## Calculated band gaps for crystals of space group Fd-3m that contain oxygen

For this table I ran GPAW with LDA on 9 crystals of space group Fd-3m that contain oxygen and took their band gaps from the output. The mean atomic mass is not something I calculated. It follows directly from the formula.

| crystal | mean atomic mass (u) | band gap (eV) |
|---|---|---|
| AgRuO3 | 51.39 | 0.00 |
| RbW2O6 | 61.02 | 0.00 |
| AgIrO3 | 69.62 | 0.00 |
| AgSbO3 | 55.53 | 0.24 |
| Al2Si2O7 | 20.19 | 3.71 |
| CsAlO2 | 47.97 | 4.53 |
| KAlO2 | 24.52 | 2.86 |
| MgZnO2 | 30.42 | 2.95 |
| RbAlO2 | 36.11 | 3.36 |

In KAlO2 2.86 eV, RbAlO2 3.36 eV, CsAlO2 4.53 eV, each step down the group gives a larger value of band gap. As far as I can see, band gap tends to drop as mean atomic mass rises in this set. One case that goes against this is CsAlO2 and KAlO2: CsAlO2 has the higher mean atomic mass of the two (47.97 u against 24.52 u), yet its band gap of 4.53 eV is larger than the 2.86 eV of KAlO2. Split by whether they contain aluminium, the crystals give mean band gaps of 3.62 eV (those 4) and 0.64 eV (the rest).